Results for crystals that contain titanium: band gaps

VASP 6.6.1 calculations at the G0W0@PBE level provide the band gaps listed here for 9 crystals that contain titanium. PBEsol was used beforehand to relax the crystal structures. Unlike the other columns, the mean atomic mass comes directly from the formula.

| crystal | structure | mean atomic mass (u) | band gap (eV) |
|---|---|---|---|
| Cs2TiCl6 | Fm-3m | 58 | 5.0 |
| Sr2HfTiO6 | Fm-3m | 50 | 4.3 |
| HfTiO4 | I4_1md | 48 | 3.9 |
| Rb2TiCl6 | Fm-3m | 48 | 4.8 |
| Zr2HfTiO8 | C222 | 45 | 4.8 |
| K2TiCl6 | Fm-3m | 38 | 4.6 |
| TiGeO4 | P6_3 | 31 | 6.9 |
| BaTiB2O6 | R-3 | 30 | 4.6 |
| TiO2 | I4_1/amd | 27 | 3.6 |

Band gap ranges from 3.6 eV for TiO2 to 6.9 eV for TiGeO4. No clear relation between mean atomic mass and band gap can be seen in this table. Band gap rises at each step along K2TiCl6 4.6 eV, Rb2TiCl6 4.8 eV, Cs2TiCl6 5.0 eV, where one element moves down its group.